# Overview of band gaps for crystals with the rock-salt structure

For 9 crystals with the rock-salt structure, the table lists band gaps. These are calculated values, obtained with LAK in VASP. Bear in mind that the structures were relaxed with a different method, r2SCAN, before these runs. The mean atomic masses come straight from the chemical formulae rather than from the calculations.

| crystal | mean atomic mass (u) | band gap (eV) |
|---|---|---|
| LaN | 76.46 | 0.4 |
| ScN | 29.48 | 0.6 |
| InSb | 118.29 | 0.0 |
| ZnO | 40.69 | 1.8 |
| YN | 51.46 | 0.8 |
| LiCl | 21.20 | 7.7 |
| NbB | 51.86 | 0.0 |
| CoP | 44.95 | 0.0 |
| SnSe | 98.84 | 0.0 |

On the whole, crystals with a larger band gap have a lower mean atomic mass, though not without exceptions. Take LaN and CoP, which do not fit: the band gap of LaN is larger (0.4 eV, against 0.0 eV for CoP), whilst its mean atomic mass is higher (76.46 u, against 44.95 u).